Calculated effective hole mass, transverse speed of sound and density of crystals of space group P-43m

For 10 crystals of space group P-43m we list here the effective hole mass, transverse speed of sound and density, which were obtained from calculations with PBEsol, carried out in GPAW.

<table>
<tr><th>crystal</th><th>hole mass (mₑ)</th><th>transverse speed of sound (km/s)</th><th>density (g/cm³)</th></tr>
<tr><td>Cu4Br3Cl</td><td>0.4</td><td>1.503</td><td>5.181</td></tr>
<tr><td>Cd3HgTe4</td><td>0.1</td><td>1.504</td><td>6.397</td></tr>
<tr><td>Cu4BrCl3</td><td>0.6</td><td>1.518</td><td>4.683</td></tr>
<tr><td>Cd4SeS3</td><td>0.2</td><td>1.857</td><td>5.103</td></tr>
<tr><td>Li4Mg4Bi3As</td><td>0.1</td><td>2.316</td><td>4.761</td></tr>
<tr><td>Al4Sb3P</td><td>0.2</td><td>2.862</td><td>3.919</td></tr>
<tr><td>Hf4Ni4Ge3Sn</td><td>0.5</td><td>2.889</td><td>10.600</td></tr>
<tr><td>Al3InP4</td><td>0.4</td><td>3.672</td><td>3.073</td></tr>
<tr><td>Ca4H7F</td><td>0.3</td><td>4.143</td><td>1.988</td></tr>
<tr><td>Si3C5</td><td>0.5</td><td>8.153</td><td>3.267</td></tr>
</table>

Of the crystals listed, Si3C5 has the highest transverse speed of sound, 8.153 km/s, and Cu4Br3Cl the lowest, at 1.503 km/s. A tendency can be seen between the two properties, in that a higher transverse speed of sound usually comes with a lower density.

A departure from this tendency is seen for Hf4Ni4Ge3Sn and Cu4BrCl3. Of the two, Hf4Ni4Ge3Sn has the higher transverse speed of sound, 2.889 km/s compared with 1.518 km/s, whereas its density, 10.600 g/cm³, is higher than the 4.683 g/cm³ of Cu4BrCl3. Although the transverse speed of sound of Al4Sb3P (2.862 km/s) is close to that of Hf4Ni4Ge3Sn (2.889 km/s), the two are clearly apart in density, with 3.919 g/cm³ against 10.600 g/cm³.